**Calculated mean nearest-neighbour distance, density of states near the Fermi level and work function across films that contain tantalum**

Using the unnamed code with PBEsol, we calculated the mean nearest-neighbour distance, density of states near the Fermi level and work function of 14 films that contain tantalum, and the results are collected in the table.

```
crystal         crystal structure                    film  mean nearest-neighbour distance (Å)  DOS within 0.2 eV of the Fermi level (states/eV per atom)  work function (eV)
Y4TaN5(110)                    I4                  15.8 Å                               2.2115                                                        0.3               2.202
Ta8Pt(100)                 I4/mmm                   4.8 Å                               2.7010                                                        1.1               3.797
TaWMo(100)                   I4mm                   4.8 Å                               2.5799                                                        1.2               3.891
Ta6Al7(10-11)                R-3m                   8.7 Å                               2.6361                                                        0.6               4.047
Ta2CS(11-20)                    –   8 Å, C at the surface                               2.2336                                                        0.5               4.127
Ta3W5Mo2(100)                   –  8 Å, Mo at the surface                               2.6624                                                        1.2               4.133
ZrTaCu(100)                  I4mm                   5.8 Å                               2.6388                                                        1.1               4.176
Ta2CoRu(110)               P4/mmm                   4.3 Å                               2.4656                                                        0.8               4.377
TaGe2(0001)                     –  9 Å, Ge at the surface                               2.6075                                                        0.7               4.407
TaSiC2(11-20)                 R3m                   4.8 Å                               1.8860                                                        0.3               4.526
TaSi2(11-20)               P6_222                   4.0 Å                               2.5281                                                        0.6               4.615
Ta2NbWMo2(010)               Cmm2                   4.6 Å                               2.6429                                                        1.3               4.672
TiTa4Mo5(110)              P4/mmm                   9.0 Å                               2.6858                                                        0.9               4.688
TaW2Si6(100)                 C2/m                   4.0 Å                               2.4270                                                        0.9               4.705
```

At 2.7010 Å, the mean nearest-neighbour distance of Ta8Pt(100) is the largest listed. TaSiC2(11-20) sits at the other end with 1.8860 Å. Sorting by density of states near the Fermi level shows a tendency: the higher the density of states near the Fermi level, the larger the mean nearest-neighbour distance, with some departures. For TaWMo(100) (density of states near the Fermi level 1.2 states/eV per atom, mean nearest-neighbour distance 2.5799 Å) and TiTa4Mo5(110) (density of states near the Fermi level 0.9 states/eV per atom, mean nearest-neighbour distance 2.6858 Å), the tendency fails: the higher density of states near the Fermi level belongs to TaWMo(100), yet its mean nearest-neighbour distance is smaller.